For 8 crystals of space group Pm, we calculated the density and mean nearest-neighbour distance with MACE-MPA-0, using MACE, and gathered the results in the table. Unlike the other properties, the mean atomic mass needs no calculation beyond simple arithmetic, since it comes straight from the formula.

```
crystal      density (g/cm³)  mean atomic mass (u)  mean nearest-neighbour distance (Å)
NbW2Mo                  14.1                 139.1                               2.7601
TiPt4Si3                12.0                 114.1                               2.4389
MgHg3O4                  8.5                  86.3                               2.1360
MgZn2HgO4                6.4                  52.5                               2.0318
Al3Ga2In3N8              5.5                  42.3                               1.9513
Si2Ge3C3                 4.6                  38.8                               1.8605
Be3CdO4                  4.3                  25.4                               1.6691
Al3Ga2InP6               3.3                  43.4                               2.3944
```

NbW2Mo has the highest density in the table, at 14.1 g/cm³, and Al3Ga2InP6 the lowest, at 3.3 g/cm³. Crystals with a higher density tend to have a higher mean atomic mass as well, though not in every case. Compare Si2Ge3C3 with Al3Ga2InP6. Si2Ge3C3 has a higher density, 4.6 g/cm³ against 3.3 g/cm³, and still its mean atomic mass, at 38.8 u, is lower than that of Al3Ga2InP6, at 43.4 u. At first glance Al3Ga2InP6 should be the denser crystal, since its atoms are heavier than those of Si2Ge3C3. But each atom also has more space, 21.7 Å³ compared with 13.9 Å³. Because density is mean atomic mass over volume per atom, that larger volume is what puts Al3Ga2InP6 behind.